**Values of lattice parameter a and bulk modulus in crystals of space group P6_3mc that contain carbon**

The table below lists the lattice parameter a and bulk modulus of 11 crystals of space group P6_3mc that contain carbon, all calculated with PET-MAD-S 1.6 in UPET.

```
crystal    a (Å)  bulk modulus (GPa)
ScAuC     3.8028               106.7
SnC       3.5684               135.4
Al5AsC3   3.4492               124.1
SiSnC2    3.3299               174.5
TaSiC2    3.2429               206.5
NbSiC2    3.1924               200.1
GeSiC2    3.1548               197.2
TiSi2C3   3.1495               190.3
VSiC2     3.1149               218.2
WSiC2     3.0698               240.3
Ti2VSiC2  3.0200               183.5
```

Of the crystals in the table, WSiC2 has the highest bulk modulus (240.3 GPa) and ScAuC the lowest bulk modulus (106.7 GPa). The bulk modulus and the lattice parameter a mostly move in opposite directions here, with a higher bulk modulus usually meaning a smaller lattice parameter a. An example that does not fit is TaSiC2, whose bulk modulus of 206.5 GPa is higher than the 183.5 GPa of Ti2VSiC2, while its lattice parameter a, at 3.2429 Å, is larger than the 3.0200 Å of Ti2VSiC2. Averaged over the 8 crystals that contain silicon, the bulk modulus is 201.3 GPa. For the remaining crystals the mean is 122.1 GPa. Look at VSiC2 218.2 GPa, NbSiC2 200.1 GPa, TaSiC2 206.5 GPa, where just one element goes down the periodic table within its group. The bulk modulus does not move in one direction along the series.